**Data brief on crystals of space group R3m that contain tellurium: density, formation energy and mean nearest-neighbour distance**

The table holds calculated density, formation energy and mean nearest-neighbour distance for 16 crystals of space group R3m that contain tellurium. All runs used SevenNet-0+D3(BJ) in SevenNet.

```
crystal       density (g/cm³)  formation energy (eV/atom)  mean nearest-neighbour distance (Å)
Mg2Zn3Cd2Te7              5.2                       -0.50                                 2.70
ScSb3Te3Se3               6.1                       -0.56                                 2.88
YBiTe3                    6.8                       -0.82                                 3.04
BiSb3Te3Se3               6.8                       -0.26                                 2.95
Sb3AsTe3Se3               6.3                       -0.17                                 2.88
In2BiSbTe6                7.1                       -0.25                                 3.00
Zn5Pb2Te6S                5.9                       -0.37                                 2.66
InCdAsTe                  5.7                       -0.23                                 2.68
Bi2Sb2Te5Se               7.3                       -0.23                                 3.04
InSb3Te4Se2               6.5                       -0.25                                 2.93
GaSbTeSe2                 6.2                       -0.31                                 2.72
InTe                      5.7                       -0.28                                 2.83
In2Sb2Te5Se               6.6                       -0.26                                 2.96
In4TeSeS2                 5.3                       -0.47                                 2.64
Ga2TeSe                   5.3                       -0.42                                 2.50
Sb2As2Te5Se               6.5                       -0.12                                 2.91
```

The density and the mean nearest-neighbour distance tend to rise together in this table. Compare Zn5Pb2Te6S with Mg2Zn3Cd2Te7: Zn5Pb2Te6S has the higher density (5.9 g/cm³ versus 5.2 g/cm³), but a mean nearest-neighbour distance (2.66 Å) that is smaller than that of Mg2Zn3Cd2Te7 (2.70 Å).